# On the band gaps of crystals with the zinc-blende structure

For 9 crystals with the zinc-blende structure I calculated the band gaps with PBE, using PySCF, and the following table sets out the results. The crystal structures had been relaxed beforehand with a different method, r2SCAN. The column with the mean atomic mass needs no calculation, since the formula already fixes it. Calculations with PBE usually underestimate band gaps compared with measurement.

| crystal | mean atomic mass (u) | band gap (eV) |
|---|---|---|
| MgO | 20 | 3.45 |
| GaP | 50 | 1.62 |
| SiC | 20 | 1.41 |
| ZnSe | 72 | 1.31 |
| SnC | 65 | 1.30 |
| SiGe | 50 | 0.55 |
| TiC | 30 | 0.43 |
| InSb | 118 | 0.00 |
| InAs | 95 | 0.00 |

If I compare two crystals from the table, the one with the larger band gap more often than not has the lower mean atomic mass. I would point to ZnSe and TiC as a case that goes against this. Although ZnSe has the larger band gap (1.31 eV, compared with 0.43 eV), its mean atomic mass (72 u) is higher than that of TiC (30 u).